# Films with (11-20) faces and their calculated mean nearest-neighbour distance and surface energy

Calculations with rigid-ion Morse in LAMMPS supply the mean nearest-neighbour distance and surface energy of 7 films with (11-20) faces, and these values make up the table below.

| crystal | crystal structure | film | mean nearest-neighbour distance (Å) | surface energy (J/m²) |
|---|---|---|---|---|
| Mg2ZnO3(11-20) | P-3m1 | 7.5 Å | 2.0425 | 1.99 |
| BaSrO2(11-20) | P-6m2 | 7.3 Å | 2.5141 | 0.96 |
| LiAlO2(11-20) | R-3m | 5.6 Å | 1.8324 | 2.58 |
| ScAlO3(11-20) | R3c | 10.1 Å | 1.8319 | 2.13 |
| MgZnO2(11-20) | R3m | 6.4 Å | 1.9213 | 1.28 |
| Sc2O3(11-20) | R3m | 6.8 Å | 2.0600 | 1.37 |
| CaSnO3(11-20) | R-3 | 5.5 Å | 2.0348 | 1.58 |

The mean nearest-neighbour distance ranges from 1.8319 Å for ScAlO3(11-20) to 2.5141 Å for BaSrO2(11-20). In most cases, the crystals whose mean nearest-neighbour distance is larger are those whose surface energy is lower. One exception is Mg2ZnO3(11-20). Its mean nearest-neighbour distance of 2.0425 Å exceeds the 1.9213 Å of MgZnO2(11-20), while its surface energy, at 1.99 J/m², is higher than that of MgZnO2(11-20), at 1.28 J/m².